The table lists the maximum atomic spin moments of 15 crystals that contain oxygen, which we calculate with RPBE in SIESTA. Before these calculations, PBE relaxes all crystal structures. The column of mean atomic masses needs no calculation, since the formula fixes it.

| crystal | mean atomic mass (u) | max. spin moment of an atom (μB) |
|---|---|---|
| CaTaFePbO6 (F-43m) | 58.0 | 4.07 |
| LaCrSO2 (P4/mmm) | 51.0 | 2.70 |
| La2AlRuO6 (C2/m) | 50.2 | 0.71 |
| TiIn3O6 (R3) | 48.8 | 0.35 |
| In2Cu2O5 (P6_3/mmc) | 48.5 | 0.57 |
| BaMnO3 (cubic perovskite) | 48.1 | 2.49 |
| NiO (rock salt) | 37.3 | 1.54 |
| MgZn4CuO6 (P3m1) | 37.1 | 0.31 |
| Mn2CoO3 (P-3m1) | 36.1 | 4.41 |
| NbVO4 (P-42_1m) | 34.6 | 1.70 |
| ScMnO3 (R-3c) | 29.6 | 3.68 |
| RbLiTi4O8 (F-43m) | 29.4 | 0.27 |
| Sc2CrFeO6 (R3) | 29.4 | 3.83 |
| CaMnO3 (I4/mcm) | 28.6 | 2.48 |
| VO2 (I4_1/amd) | 27.6 | 1.08 |

For these crystals, the mean atomic mass tells us little about the maximum atomic spin moment: the two show no clear relation. With almost equal mean atomic mass, 51.0 u for LaCrSO2 and 50.2 u for La2AlRuO6, the two crystals still differ clearly in maximum atomic spin moment (2.70 μB and 0.71 μB). The maximum atomic spin moment ranges from 0.27 μB for RbLiTi4O8 to 4.41 μB for Mn2CoO3.